## Net spin moment per atom, mean nearest-neighbour distance and formation energy of crystals that contain oxygen

The table below lists net spin moment per atom, mean nearest-neighbour distance and formation energy for 11 crystals that contain oxygen. All values were calculated with PBEsol in VASP 6.6.1.

| crystal | net moment per atom (μB) | mean nearest-neighbour distance (Å) | formation energy (eV/atom) |
|---|---|---|---|
| Hf2TiWO8 (C222) | 0.127 | 2.000 | -2.9979 |
| Ca4TaFeO8 (Cmmm) | 0.071 | 1.998 | -2.7519 |
| MgFeO2 (R-3m) | 1.000 | 2.094 | -1.8595 |
| Li2FeO3 (C2/m) | 0.333 | 1.922 | -1.8070 |
| ScInNiO4 (I4mm) | 0.069 | 1.931 | -1.7063 |
| CrFeBi2O6 (R3) | 0.744 | 2.039 | -1.4443 |
| CrPdO2 (C2/m) | 0.000 | 1.964 | -1.4234 |
| In2CuSnO6 (P-6m2) | 0.100 | 2.013 | -1.3228 |
| Hg2Re2O7 (Fd-3m) | 0.092 | 2.019 | -1.1271 |
| MgCo4O5 (I-4) | 1.200 | 1.911 | -1.0855 |
| ZnCd2CuO4 (Amm2) | 0.121 | 2.022 | -0.9504 |

We find no clear connection between the mean nearest-neighbour distance and the net spin moment per atom in this set.